### Results for crystals of space group P-3m1 that contain tellurium: lattice parameter a and density

For 7 crystals of space group P-3m1 that contain tellurium, the table gives the lattice parameter a and density, all calculated in VASP at the rev-vdW-DF2 level.

```
crystal     a (Å)  density (g/cm³)
TaMoTe3Se  3.5432            8.244
ReMoTe4    3.5862            8.603
TiTaTe4    3.7140            7.691
Ga4GeTe7   4.1081            6.415
Mo2Te3Se   3.4755            7.518
HfTiTe4    3.8391            7.274
Re2Te3S    3.4086            9.617
```

On the whole, a higher density goes along with a smaller lattice parameter a in this table. Not every pair fits. The density of ReMoTe4 is higher than that of Mo2Te3Se (8.603 g/cm³ against 7.518 g/cm³), and still the lattice parameter a of ReMoTe4 is larger (3.5862 Å against 3.4755 Å). On average, the lattice parameter a is 3.5350 Å for the 3 crystals that contain molybdenum and 3.7675 Å for the rest.